Calculated electron affinity, minimum direct gap and ionisation energy of single layers

This brief records the electron affinity, minimum direct gap and ionisation energy calculated for 17 single layers. All values came from LDA calculations run in CP2K 2026.2. The crystal structures had been relaxed with PBE+D3(BJ) before these calculations.

```
crystal      electron affinity (eV)  minimum direct gap (eV)  ionisation energy (eV)
SiSn3S8                         5.7                      1.1                   6.764
YCl3                            3.8                      4.8                   8.587
Bi2Sb2Te3S3                     4.8                      1.0                   5.420
Sb4Te3S3                        4.7                      0.8                   5.277
Sb2Se3                          4.6                      0.8                   5.307
MgCdI4                          4.3                      2.5                   6.575
ZrSe2                           5.4                      1.0                   5.717
ZrBrN                           5.1                      2.0                   6.717
V2O5                            7.0                      2.3                   9.052
CaMg2I6                         3.3                      3.7                   6.817
P                               4.6                      0.7                   5.236
MoSe2                           3.8                      1.6                   5.386
PbI2                            4.1                      2.8                   6.574
Sb2Te3                          4.3                      0.8                   5.052
Ga3SeS2                         4.2                      2.1                   6.117
SnS2                            5.5                      1.7                   6.934
BiSb3Te6                        4.5                      0.9                   5.253
```

YCl3 had the largest minimum direct gap, at 4.8 eV, and P the smallest, at 0.7 eV. A higher ionisation energy tended to go with a larger minimum direct gap. SnS2 (ionisation energy 6.934 eV, minimum direct gap 1.7 eV) and PbI2 (ionisation energy 6.574 eV, minimum direct gap 2.8 eV) did not fit: the crystal with the higher ionisation energy had the smaller minimum direct gap. For the 3 entries that contain iodine, the mean minimum direct gap came to 3.0 eV. For the others it came to 1.5 eV. For SiSn3S8 the ionisation energy was 6.764 eV and the minimum direct gap 1.1 eV. For CaMg2I6 the ionisation energy was close, at 6.817 eV, but the minimum direct gap was 3.7 eV.